The table below lists the mean nearest-neighbour distance and surface energy of 14 films with (11-20) faces, calculated with EAM in LAMMPS.

```
crystal          crystal structure   film  mean nearest-neighbour distance (Å)  surface energy (J/m²)
NiPd(11-20)                   R-3m  8.0 Å                                2.549                   1.76
Al6Ni(11-20)                  R-3m  7.0 Å                                2.666                   1.15
MgZr(11-20)                   R-3m  9.1 Å                                2.994                   1.42
ZrAl(11-20)                WC type  9.2 Å                                2.994                   1.31
PdPt(11-20)                   R-3m  6.9 Å                                2.639                   2.21
FeCo2Ni4(11-20)               R-3m  4.9 Å                                2.464                   2.07
AuPd(11-20)                   R-3m  5.6 Å                                2.682                   1.42
FeCu(11-20)                   R-3m  8.7 Å                                2.505                   1.70
WMo2(11-20)                  P-3m1  4.5 Å                                2.686                   2.30
AlNi(11-20)                   R-3m  8.2 Å                                2.468                   1.72
FeCo(11-20)                   R-3m  6.3 Å                                2.465                   2.02
Re(11-20)                      hcp  4.1 Å                                2.642                   2.96
Al2Ni(11-20)                 P-3m1  9.7 Å                                2.460                   1.42
FeCoNi(11-20)                 P3m1  6.2 Å                                2.462                   2.03
```

In this table, the surface energy and the mean nearest-neighbour distance show no clear relation.